We report the minimum direct gaps of 9 crystals of two elements, calculated at the LDA level with GPAW 26.7.0. We used structures previously relaxed at the PBE level. We list the mean atomic mass for reference. It follows from the formula.

```
crystal	minimum direct gap (eV)	mean atomic mass (u)
SiO2 (C222_1)	6.167	20.0
Si3N4 (I-43d)	4.075	20.0
TiO2 (P6_222)	3.347	26.6
TiO2 (Pbcn)	2.585	26.6
AlP (R-3m)	0.677	29.0
ZnO (wurtzite)	0.653	40.7
SnO2 (P6_222)	1.729	50.2
BaCl2 (fluorite)	5.173	69.4
HfO2 (P2_1/c)	3.897	70.2
```

Here the mean atomic mass and the minimum direct gap appear largely unrelated. The minimum direct gap ranges from 0.653 eV for ZnO to 6.167 eV for SiO2.